Crystals of space group Pmm2 that contain tungsten: calculated volume per atom and lattice parameter c

For this exercise we take 8 crystals of space group Pmm2 that contain tungsten and tabulate their volume per atom and lattice parameter c, values that were calculated with LDA using Quantum ESPRESSO 7.5.

```json
[
  {"crystal": "Zr2HfTaNb4W4", "volume per atom (Å³)": 18.017, "c (Å)": 7.575},
  {"crystal": "WMoSiC", "volume per atom (Å³)": 12.487, "c (Å)": 5.697},
  {"crystal": "WMoSiGe", "volume per atom (Å³)": 14.839, "c (Å)": 5.421},
  {"crystal": "ZrWN2", "volume per atom (Å³)": 10.720, "c (Å)": 5.125},
  {"crystal": "RuWN2", "volume per atom (Å³)": 10.143, "c (Å)": 5.101},
  {"crystal": "WMoN2", "volume per atom (Å³)": 9.833, "c (Å)": 4.904},
  {"crystal": "TiWN2", "volume per atom (Å³)": 9.504, "c (Å)": 4.883},
  {"crystal": "VWN2", "volume per atom (Å³)": 9.082, "c (Å)": 4.789}
]
```

The lattice parameter c ranges from 4.789 Å for VWN2 up to 7.575 Å for Zr2HfTaNb4W4. Broadly speaking, the crystals with a larger volume per atom are also those with a larger lattice parameter c, though the link is a tendency rather than a rule.

One exception is WMoSiGe compared with WMoSiC. Its volume per atom of 14.839 Å³ exceeds the 12.487 Å³ of WMoSiC, while its lattice parameter c of 5.421 Å is smaller than the 5.697 Å of WMoSiC. The 5 crystals that contain nitrogen have a mean lattice parameter c of 4.960 Å, while the others average 6.231 Å.

We should expect the volumes from LDA to be slightly too small and the densities correspondingly slightly too high.